I calculated the formation energy and mean nearest-neighbour distance of 9 crystals that contain strontium with PBE, using VASP, and put the results in the table below. As a caveat, this kind of calculation can't tell which of these crystals can be made, and a few exist only on paper.

\begin{tabular}{lrr}
\hline
crystal & formation energy (eV/atom) & mean nearest-neighbour distance (Å) \\
\hline
BaSrF4 (P4/mmm) & -3.89 & 2.598 \\
SrCaFePbO6 (F-43m) & -1.71 & 2.115 \\
NaSrLaTi4PbO12 (P-42m) & -2.89 & 2.096 \\
NaSrGa6 (P4/mmm) & -0.11 & 3.048 \\
SrAl2SnO6 (P-3m1) & -2.35 & 1.940 \\
Sr2Cd5Pt5 (P-6m2) & -0.46 & 2.882 \\
Sr6SnPbO2 (Fm-3m) & -1.49 & 2.813 \\
SrCaTiSnO6 (Pmmm) & -2.62 & 2.141 \\
SrSn2Sb2 (P-3m1) & -0.30 & 3.108 \\
\hline
\end{tabular}

The mean nearest-neighbour distance and the formation energy follow each other fairly well: a larger mean nearest-neighbour distance mostly means a higher formation energy, with some exceptions. I'd point to BaSrF4 and SrAl2SnO6 as one exception. The mean nearest-neighbour distance is 2.598 Å for BaSrF4 and 1.940 Å for SrAl2SnO6, while the formation energy is −3.89 eV/atom for BaSrF4 and −2.35 eV/atom for SrAl2SnO6, so the formation energy of BaSrF4 is lower despite its larger mean nearest-neighbour distance. SrSn2Sb2 has the largest mean nearest-neighbour distance in the table at 3.108 Å, and SrAl2SnO6 has the smallest mean nearest-neighbour distance at 1.940 Å.